For 12 films that contain lanthanum, the mean nearest-neighbour distance and work function were calculated with PBE in VASP. The values are given below.

```
crystal           crystal structure                     film  mean nearest-neighbour distance (Å)  work function (eV)
LaCu2Sn2(100)                P4/nmm                    6.8 Å                               2.7620               3.952
LaY2Bi3(001)                      –   10 Å, Y at the surface                               3.1999               3.943
La2InNi2(101)                P4/mbm                    3.5 Å                               2.6325               2.543
SrLaI4(001)                       –    9 Å, I at the surface                               3.2668               2.464
LaSn2Bi(111)                      –   9 Å, Sn at the surface                               3.2073               3.595
La9Mg2In(111)                     –   9 Å, Mg at the surface                               3.4648               3.001
LaLuN2(001)                       –  10 Å, La at the surface                               2.3304               1.774
La2Y3Sc5N10(100)                  –   8 Å, La at the surface                               2.2217               2.481
Na2La2Sb2O(100)                Imm2                    7.0 Å                               2.6773               3.146
La3ZnAl2Ga3(100)                  –  13 Å, Zn at the surface                               2.8486               3.125
LaYAs2(001)                       –  12 Å, La at the surface                               2.9105               3.285
LaY(10-10)                NiAs type                    6.4 Å                               3.4509               3.082
```

Of all entries, the mean nearest-neighbour distance is largest for La9Mg2In(111), at 3.4648 Å, and smallest for La2Y3Sc5N10(100), at 2.2217 Å. No tendency linking the work function to the mean nearest-neighbour distance can be made out from these values.